# Computed density of states near the Fermi level, net spin moment per atom and degree of spin polarisation near the Fermi level for a set of crystals that contain manganese

Listed below are the density of states near the Fermi level, net spin moment per atom and degree of spin polarisation near the Fermi level of 14 crystals that contain manganese, as calculated using WC and the GPAW 26.7.0 code. Structural relaxation had been carried out beforehand using PBEsol. The mean atomic mass is not a calculated quantity but follows directly from the chemical formula.

```
crystal     structure  mean atomic mass (u)  DOS within 0.2 eV of the Fermi level (states/eV per atom)  net moment per atom (μB)  degree of spin polarisation (%)
MnZnTe2         P-3m1                  93.9                                                      0.554                      1.12                                1
MnMoP2          P-3m1                  53.2                                                      0.474                      0.34                                3
NbMnP2          P-3m1                  52.4                                                      0.556                      0.42                                4
MnAlNiIr         Pmmm                  83.2                                                      0.430                      1.08                               10
MnAl2Cu        P4/mmm                  43.1                                                      0.451                      0.50                               19
MnZn2Ge2         Imm2                  66.2                                                      0.432                      0.58                               19
Mn2P            P-62m                  46.9                                                      0.884                      1.09                               30
MnFeNi5Pt      P4/mmm                  74.9                                                      0.715                      1.20                               33
MnFeNi3Pd3      P-4m2                  75.8                                                      0.724                      1.19                               38
MnFe3          P4/mmm                  55.6                                                      1.015                      1.76                               42
Mn2AlAu          Pmmm                  83.5                                                      0.802                      1.46                               43
MnFe2           P-3m1                  55.5                                                      1.161                      1.65                               53
MnFeAs          P-62m                  61.9                                                      0.567                      1.40                               66
MnCo        CsCl type                  56.9                                                      0.869                      1.99                               80
```

In general, a larger net spin moment per atom is accompanied by a higher density of states near the Fermi level. Not all crystals follow this pattern. The net spin moment per atom is larger for MnFeAs (1.40 μB) than for Mn2P (1.09 μB), whereas the density of states near the Fermi level of MnFeAs (0.567 states/eV per atom) is lower than that of Mn2P (0.884 states/eV per atom).